**Calculated work function and density of states near the Fermi level of films that contain copper**

The following table summarizes the work function and density of states near the Fermi level of 12 films that contain copper, as calculated with CP2K at the LDA level. The structures used here were obtained from a preceding relaxation with PBEsol.

```
crystal       crystal structure                   film  work function (eV)  DOS within 0.2 eV of the Fermi level (states/eV per atom)
CuAg2Sn(010)             P2_1/m                  9.1 Å                 4.9                                                       0.26
Al3Cu2(001)                Immm                 13.9 Å                 4.2                                                       0.32
AlCu4(10-11)               R-3m                  4.5 Å                 4.7                                                       0.32
CuAg(11-20)                P3m1                  5.5 Å                 4.7                                                       0.36
CuSn4(110)                 Ccce                 11.1 Å                 4.5                                                       0.46
CuSn(10-10)           NiAs type                  3.6 Å                 4.6                                                       0.52
MnAl2Cu(110)             P4/mmm                  4.0 Å                 4.6                                                       0.57
CuO(101)                      –  8 Å, O at the surface                 5.8                                                       0.67
CuSe2(001)                 Pa-3                  6.1 Å                 5.4                                                       0.85
Zr2Cu(110)               I4/mmm                  9.0 Å                 4.2                                                       1.29
NiCu(10-10)                R-3m                  5.0 Å                 5.1                                                       1.31
Zr4CuAg(100)               C2/m                  5.7 Å                 4.1                                                       1.94
```

The density of states near the Fermi level ranges from 0.26 states/eV per atom for CuAg2Sn(010) to 1.94 states/eV per atom for Zr4CuAg(100). The density of states near the Fermi level does not vary in any systematic way with the work function for these crystals. When the crystals are grouped, the 3 that contain aluminium show a mean density of states near the Fermi level of 0.40 states/eV per atom, while the remainder show 0.85 states/eV per atom.